Calculated density, volume per atom and formation energy for crystals of space group P2/m

For 9 crystals of space group P2/m, the density, volume per atom and formation energy were calculated with PBEsol using Quantum ESPRESSO. The values are given below.

\begin{tabular}{lrrr}
\hline
crystal & density (g/cm³) & volume per atom (Å³) & formation energy (eV/atom) \\
\hline
WMoSO9 & 4.9 & 12.98 & -1.4454 \\
NiCuSe2S2 & 5.7 & 16.66 & -0.2119 \\
Si3Sn & 3.6 & 23.12 & 0.1113 \\
Mn3FeF8 & 4.1 & 12.57 & -2.1725 \\
ZrHfTi2N4 & 8.4 & 10.47 & -1.9301 \\
AgAuPt2 & 18.3 & 15.73 & -0.0259 \\
Ti2NbWO8 & 6.4 & 10.87 & -2.6934 \\
TiNi2RuSi8 & 4.8 & 14.11 & -0.3534 \\
Hf2TiN2 & 11.3 & 12.75 & -1.6328 \\
\hline
\end{tabular}

- Formation energy and volume per atom follow each other loosely: the crystals with a higher formation energy are mostly those with a larger volume per atom.
- An exception is found for ZrHfTi2N4 and Mn3FeF8: ZrHfTi2N4 has the higher formation energy of the two (−1.9301 eV/atom against −2.1725 eV/atom), yet its volume per atom is smaller (10.47 Å³ against 12.57 Å³).
- The largest volume per atom in the table is found for Si3Sn (23.12 Å³), and the smallest volume per atom for ZrHfTi2N4 (10.47 Å³).
- The 4 crystals that contain titanium have a mean volume per atom of 12.05 Å³. For the remaining crystals it is 16.21 Å³.